For 8 crystals that contain indium I have put together the minimum direct gaps below. None of these numbers are measured. They come from LDA calculations run in FLEUR MaX-R8.1. The crystal structures themselves had been relaxed beforehand with a different method, PBE. The mean atomic mass is not a result of the calculations. It follows directly from the formula.

| crystal | structure | minimum direct gap (eV) | mean atomic mass (u) |
|---|---|---|---|
| GaIn2P3 | P3m1 | 0.237 | 65 |
| In2PCl | Pmn2_1 | 0.361 | 74 |
| VInO4 | Cmmm | 0.499 | 38 |
| InAu7O4 | C2/m | 0.519 | 130 |
| InAuO3 | C2/c | 1.206 | 72 |
| AlInP2 | P-4m2 | 1.364 | 51 |
| TaInPb2O6 | P4/mmm | 2.321 | 81 |
| Ca2TaInO6 | P4/mmm | 2.671 | 47 |

Of the crystals in the table, Ca2TaInO6 has the largest minimum direct gap (2.671 eV) and GaIn2P3 the smallest minimum direct gap (0.237 eV). If you sort the crystals by mean atomic mass, the minimum direct gap jumps around without any clear trend. If you separate out the 5 crystals that contain oxygen, their mean minimum direct gap is 1.443 eV, compared with 0.654 eV for the rest.